Crystals of space group R-3c: calculated lattice parameter a and band gap

The following table gives the lattice parameter a and band gap for 8 crystals of space group R-3c. These values come from RPBE calculations carried out in GPAW.

```
crystal  a (Å)  band gap (eV)
Y2O3     5.831            4.7
In2O3    5.608            0.9
YAlO3    5.351            5.1
CdSiO3   5.164            2.3
CdCO3    5.042            2.6
Al2O3    4.857            5.6
ScBO3    4.824            4.1
ZnCO3    4.757            3.5
```

The largest lattice parameter a in the set belongs to Y2O3, at 5.831 Å, while ZnCO3 has the smallest lattice parameter a, at 4.757 Å. Ordering the crystals by lattice parameter a does not produce a recognizable trend in the band gap. RPBE usually gives band gaps smaller than measured values.